**Calculated volume per atom and band gap of crystals of space group R3**

We calculated the volume per atom and band gap of 10 crystals of space group R3 with PBE+D3 in CP2K 2026.2. The results are collected in the table. The mean atomic mass is derived from the composition and does not depend on the calculations.

```
crystal    volume per atom (Å³)  mean atomic mass (u)  band gap (eV)
LuGaIn2O6                 12.54                    57           1.88
Ga2InBiO6                 12.41                    56           1.80
In2GeSnO6                 13.30                    52           1.31
ZnCdSn2O6                 12.70                    51           0.95
AlGa2InS6                 19.17                    47           0.76
MgZnSn2O6                 11.84                    42           1.66
MgIn2GeO6                 11.47                    42           1.75
AlGa2InO6                 10.35                    38           2.39
AlGa3O6                    9.68                    33           3.00
Si3Ge3N8                  10.63                    30           2.88
```

As a tendency, the band gap is smaller for the crystals with a larger volume per atom. The tendency fails for LuGaIn2O6 and MgZnSn2O6. Although LuGaIn2O6 has the larger volume per atom, 12.54 Å³ against 11.84 Å³, its band gap of 1.88 eV is larger than the 1.66 eV of MgZnSn2O6. With nearly equal volume per atom, 12.54 Å³ for LuGaIn2O6 and 12.70 Å³ for ZnCdSn2O6, the two crystals still differ clearly in band gap, 1.88 eV compared with 0.95 eV. AlGa2InS6 shows the largest volume per atom in the table, 19.17 Å³, while AlGa3O6 shows the smallest, 9.68 Å³.